Maximum shift of a host atom and outward shift of the neighbours of germanium vacancies

This table shows the maximum shift of a host atom and outward shift of the neighbours of 12 germanium vacancies. None of the values is measured: all were calculated in tblite 0.8.0 with GFN1-xTB.

```
crystal     crystal structure                                                                 defect  max. shift of a host atom (Å)  mean outward shift of neighbours (Å)
SiGe3Sn4                   Pm                             Ge vacancy (site 3 of 3), cell of 31 atoms                          0.738                                 -0.71
Ge3Sn                    P3m1                             Ge vacancy (site 3 of 6), cell of 31 atoms                          0.761                                 -0.68
SiGe3Sn2                 P3m1                   Ge vacancy (next to 1 Ge and 3 Si), cell of 23 atoms                          2.617                                 -0.67
Si8Ge3Sn                 P3m1                             Ge vacancy (site 1 of 3), cell of 35 atoms                          0.997                                 -0.54
Si4Ge5Sn                  R3m                             Ge vacancy (site 3 of 5), cell of 29 atoms                          2.025                                 -0.51
Si3Ge2SnC2               P3m1                             Ge vacancy (site 2 of 2), cell of 31 atoms                          0.566                                 -0.48
Si3Ge                    Cmcm  Ge vacancy, +2.4% biaxial strain in the (010) plane, cell of 31 atoms                          0.609                                 -0.42
Si4Ge3Sn                 P3m1                            Ge vacancy (next to 4 Si), cell of 31 atoms                          0.398                                 -0.23
SiGe                       Cm                             Ge vacancy (site 2 of 4), cell of 31 atoms                          0.370                                 -0.19
Si3Ge7                    R3m                             Ge vacancy (site 5 of 7), cell of 29 atoms                          0.135                                 -0.13
Si3Ge2                   Imm2                             Ge vacancy (site 4 of 4), cell of 29 atoms                          0.155                                 -0.11
Si6Ge9Sn                 P3m1                             Ge vacancy (site 8 of 9), cell of 47 atoms                          0.471                                 -0.11
```

Crystals with a larger outward shift of the neighbours tend to have a smaller maximum shift of a host atom. We should not read too much into this tendency. For the Ge vacancy in Si4Ge5Sn the outward shift of the neighbours is -0.51 Å and for the Ge vacancy in SiGe3Sn4 it is -0.71 Å, so the Ge vacancy in Si4Ge5Sn has the larger outward shift of the neighbours. Its maximum shift of a host atom, however, is larger, at 2.025 Å against 0.738 Å. A similar outward shift of the neighbours does not mean a similar maximum shift of a host atom. The Ge vacancy in Ge3Sn (-0.68 Å) and the Ge vacancy in SiGe3Sn2 (-0.67 Å) show this, with maximum shifts of a host atom of 0.761 Å and 2.617 Å.